Calculated values of distance to the site's neighbours, change in volume per atom and density of states near the Fermi level follow for 10 point defects in crystals that contain tantalum. Method: PBEsol. Program: Quantum ESPRESSO.

```
crystal     crystal structure                                           defect  mean distance to neighbours (Å)  change in volume (%)  DOS within 0.4 eV of the Fermi level (states/eV per atom)
Ti2TaNbRu4             P4/mmm                                         12.5% Hf                            2.726                  0.99                                                       0.79
TaNbCN                    P-6                                          16.7% P                            2.367                  3.57                                                       0.33
Ta4N5                    I4/m                       As-doped, cell of 36 atoms                            2.399                  3.72                                                       0.27
TaNb2CN2                 Imm2  25% Hf, +1.5% biaxial strain in the (001) plane                            2.229                  0.30                                                       0.38
TiTa2C3                 P-3m1                       Ge-doped, cell of 24 atoms                            2.427                  5.00                                                       0.31
TaNb3CN3                 Pmm2                                          16.7% O                            2.244                  0.27                                                       0.25
TaVC                    P-3m1                       Zr-doped, cell of 24 atoms                            2.215                  2.84                                                       0.51
ZrTaAlC                 P-6m2                                         12.5% Hf                            2.234                 -0.31                                                       0.35
Ta3Ru                  P4/mmm                       Fe-doped, cell of 32 atoms                            2.720                 -0.48                                                       0.58
TaWCN                    Pmm2                                           25% Si                            2.343                  6.13                                                       0.15
```

The distance to the site's neighbours ranges from 2.215 Å for Zr-doped TaVC to 2.726 Å for Ti2TaNbRu4 with 12.5% Hf. Knowing the density of states near the Fermi level of a crystal in this table does not help predict its distance to the site's neighbours.